**Results for crystals that contain niobium: density of states near the Fermi level and Fermi velocity**

The table lists density of states near the Fermi level and Fermi velocity for 18 crystals that contain niobium, calculated with LDA in Elk. The geometries of the crystals come from an earlier relaxation with r2SCAN. The mean atomic mass is not a result of the calculations, but follows directly from the chemical formula.

| crystal | DOS within 0.2 eV of the Fermi level (states/eV per atom) | mean atomic mass (u) | mean Fermi velocity (×10⁵ m/s) |
|---|---|---|---|
| NbGe2 (I4/mmm) | 0.317 | 79.4 | 6.86 |
| NbSi2 (I4/mmm) | 0.320 | 49.7 | 6.68 |
| NbAu2 (P6/mmm) | 0.337 | 162.3 | 5.74 |
| NbC (rock salt) | 0.370 | 52.5 | 8.01 |
| NbN (rock salt) | 0.499 | 53.5 | 8.24 |
| NbMo3 (Immm) | 0.513 | 95.2 | 7.02 |
| NbMo3 (Cmmm) | 0.517 | 95.2 | 7.08 |
| NbRh3 (Cu3Au type) | 0.572 | 100.4 | 5.21 |
| TaNbSi2 (R-3m) | 0.656 | 82.5 | 4.91 |
| NbVMo2 (P4/mmm) | 0.684 | 83.9 | 6.70 |
| TaNbW2 (P2/m) | 0.688 | 160.4 | 5.82 |
| NbP (rock salt) | 0.759 | 61.9 | 6.59 |
| NbWSi2 (R-3m) | 0.761 | 83.2 | 4.67 |
| NbCd (Pmma) | 0.803 | 102.7 | 3.73 |
| TaNbAs2 (R-3m) | 0.881 | 105.9 | 4.83 |
| Nb3W (Fm-3m) | 1.099 | 115.6 | 5.88 |
| NbS (zinc blende) | 1.263 | 62.5 | 3.82 |
| NbPt (CsCl type) | 1.511 | 144.0 | 4.49 |

In most pairs of crystals, the one with the higher density of states near the Fermi level has the lower Fermi velocity. A departure from this pattern is seen for NbVMo2 and NbAu2. Their densities of states near the Fermi level are 0.684 states/eV per atom and 0.337 states/eV per atom, so NbVMo2 has the higher density of states near the Fermi level, but the Fermi velocities are 6.70 ×10⁵ m/s and 5.74 ×10⁵ m/s, so the Fermi velocity of NbVMo2 is higher. The highest Fermi velocity in the table belongs to NbN (8.24 ×10⁵ m/s), the lowest to NbCd (3.73 ×10⁵ m/s). Although the density of states near the Fermi level of NbP (0.759 states/eV per atom) is close to that of NbWSi2 (0.761 states/eV per atom), the two differ noticeably in Fermi velocity, with 6.59 ×10⁵ m/s against 4.67 ×10⁵ m/s. Separating the table into crystals that contain molybdenum and those that do not gives mean Fermi velocities of 6.93 ×10⁵ m/s for the 3 in the first group and 5.70 ×10⁵ m/s for the rest.